The table lists the formation energy, volume per atom and density of 16 crystals of space group P-4m2, calculated with PET-OMAD-S in UPET. The mean atomic mass given for each crystal follows from its formula alone.

```
crystal	mean atomic mass (u)	formation energy (eV/atom)	volume per atom (Å³)	density (g/cm³)
CdPbTe2	143.70	-0.20	40.1	6.0
KNaHgTe2	103.58	-0.44	36.3	4.7
InCuTe2	108.39	-0.21	29.8	6.0
SnPb2C	136.28	0.93	26.1	8.7
RbGaCuAs2	73.72	-0.20	25.8	4.8
Al2Ga2SbAs3	67.49	-0.27	24.3	4.6
Li3MgTl4	107.83	-0.13	22.6	7.9
Na2InAuP2	69.95	-0.22	21.0	5.5
NaW7	163.73	0.63	16.0	17.0
ScGaN2	35.67	-1.10	12.8	4.6
Al4Cu11Ag	57.18	-0.17	12.3	7.7
PbC3	60.81	1.63	11.7	8.6
BSbN2	40.15	0.27	10.3	6.5
SnC3	38.69	1.39	10.2	6.3
B2AsN	27.64	0.00	9.5	4.8
GeC3	27.17	0.80	8.5	5.3
```

Of the crystals listed, CdPbTe2 has the largest volume per atom (40.1 Å³) and GeC3 the smallest (8.5 Å³). The mean atomic mass and the volume per atom tend to go up and down together across the table. KNaHgTe2 does not follow this pattern: its volume per atom is larger than that of NaW7 (36.3 Å³ against 16.0 Å³), yet its mean atomic mass is lower (103.58 u against 163.73 u). Splitting the table, the 3 crystals that contain tellurium give a mean volume per atom of 35.4 Å³, while the others give 16.2 Å³. For GeC3 8.5 Å³, SnC3 10.2 Å³, PbC3 11.7 Å³, which differ only in one element taken from successive rows of the same group, the volume per atom rises each time. The volume per atom of SnPb2C, 26.1 Å³, is close to that of RbGaCuAs2, 25.8 Å³. Their mean atomic mass, however, is quite different, at 136.28 u and 73.72 u.

It should be borne in mind that such calculations do not establish whether all of these crystals can be made. Some are only on paper.